**Table of densities of states at the Fermi level across crystals that contain copper**

For 9 crystals that contain copper we calculated the densities of states at the Fermi level with LDA, using GPAW. The results are collected in the table below. Keep in mind that the geometries come from an earlier relaxation with PBE. Do not count the mean atomic mass among the computed results. It is fixed by the formula.

```
crystal      structure  DOS at the Fermi level (states/eV per atom)  mean atomic mass (u)
GaInCo2Cu2       P-6m2                                          0.7                  71.6
AlInCo2Cu2       P-6m2                                          0.6                  64.5
Ti2CuAg           P4mm                                          0.6                  66.8
Ni2CuSn        Heusler                                          0.6                  74.9
GaInNi2Cu2       P-6m2                                          0.5                  71.5
GaInCu2Pd2       P-6m2                                          0.4                  87.4
GaNi2Cu2Ag3       Pmmm                                          0.3                  79.7
AlInCu2Pt2       P-6m2                                          0.3                 109.8
AlInCu2Au2       P-6m2                                          0.2                 110.5
```

In most rows, a higher density of states at the Fermi level is paired with a lower mean atomic mass. Treat this as a tendency, not a rule. GaInCo2Cu2 and AlInCo2Cu2 go against this tendency. The density of states at the Fermi level of GaInCo2Cu2 (0.7 states/eV per atom) is higher than that of AlInCo2Cu2 (0.6 states/eV per atom), yet its mean atomic mass (71.6 u) is higher than the mean atomic mass of AlInCo2Cu2 (64.5 u). Group the rows into the 3 crystals that contain aluminium and the rest. The first group has a mean density of states at the Fermi level of 0.4 states/eV per atom, the second a mean of 0.5 states/eV per atom.